Calculated values of the minimum direct gaps for 7 crystals of space group P3m1 are summarized below. The calculations used PBE as implemented in FLEUR MaX-R8.1. The crystal structures had been relaxed with PBEsol before these calculations. Unlike the other columns, the mean atomic mass is fixed by the formula and was not calculated.

```
crystal,mean atomic mass (u),minimum direct gap (eV)
BeCd3Se2S2,71,1.0
MgZnHgS3,64,1.0
Cd3SeS2,80,0.8
Cd4Hg2SeS5,91,0.3
Pb2TeSe,155,0.9
MgHgSe2,96,0.3
AlInP2,51,1.6
```

In general, the minimum direct gap is smaller where the mean atomic mass is higher, with some exceptions. Pb2TeSe runs against this trend. Its mean atomic mass is higher than that of Cd4Hg2SeS5 (155 u against 91 u), yet its minimum direct gap is larger (0.9 eV against 0.3 eV). Whether each of these crystals can actually be made is not shown by such calculations. Some of them are known only on paper.